## Crystals that contain phosphorus: calculated minimum direct gaps

Calculated values of the minimum direct gaps are presented for 15 crystals that contain phosphorus. The calculations were carried out with VASP at the r2SCAN+rVV10 level. The crystal structures had previously been relaxed with PBEsol. Unlike the other columns, the mean atomic mass is determined by the formula and not by calculation.

```
crystal	structure	minimum direct gap (eV)	mean atomic mass (u)
Ca3AsPO8	R3m	5.1	27.2
Ga3PO7	R3m	4.1	32.0
Ca3SbPO8	R3m	3.9	30.8
AlGa2P3	P3m1	2.4	43.2
Ca3BiPO8	R3m	2.1	37.6
Al4Ga3As5P2	Cm	2.1	53.8
GaAlP2	I-42d	1.9	39.7
Ga5As2P3	Cm	1.7	59.1
K3Li3AsP	R3m	1.7	30.5
ScGaAsP	R3m	1.6	55.1
Ga2AsP	R3m	1.4	61.3
Li2Mg2PN	R3m	1.2	17.9
Al3SbAsP	P3m1	1.1	51.4
GaInP2	P3m1	1.0	61.6
AlBP2	P-4m2	0.9	24.9
```

- Ca3AsPO8 shows the largest minimum direct gap of the set (5.1 eV). At the other end lies AlBP2, with 0.9 eV.
- Comparison of the mean atomic mass with the minimum direct gap reveals no consistent trend across these crystals.
- A mean minimum direct gap of 3.8 eV is obtained for the 4 crystals that contain oxygen, as opposed to 1.5 eV for the rest of the set.
- Comparing Ca3SbPO8 with K3Li3AsP, the mean atomic mass is almost unchanged (30.8 u and 30.5 u), yet the minimum direct gap separates them clearly, with 3.9 eV and 1.7 eV.